The table holds calculated mean nearest-neighbour distance and band gap of 10 crystals that contain cadmium. Method: r2SCAN+SOC. Program: unnamed code.

```
crystal,mean nearest-neighbour distance (Å),band gap (eV)
La2CdCu (P4/mmm),3.2184,0.0
MgCd3 (P6_3/mmc),3.0880,0.0
MgCdTe2 (P-3m1),3.0094,0.0
CdHgTeS (P4/mmm),2.8721,0.0
MgCdSe2 (P-3m1),2.7895,1.1
ZnCd2Te3 (P3m1),2.7430,0.9
AlCd2Cu5 (I4/mmm),2.5585,0.0
ZnCd2Se3 (P3m1),2.5519,1.0
ZnCd2S3 (P3m1),2.4358,1.7
Cd2SiGeP4 (I-4),2.3433,1.6
```

Going down the group, the band gap falls steadily: ZnCd2S3 1.7 eV, ZnCd2Se3 1.0 eV, ZnCd2Te3 0.9 eV. Sorted by band gap, the crystals show a mostly falling mean nearest-neighbour distance. A crystal with a larger band gap usually has a smaller mean nearest-neighbour distance. MgCdSe2 does not follow this. Its band gap is larger than that of AlCd2Cu5, 1.1 eV against 0.0 eV. Yet its mean nearest-neighbour distance is larger: 2.7895 Å against 2.5585 Å.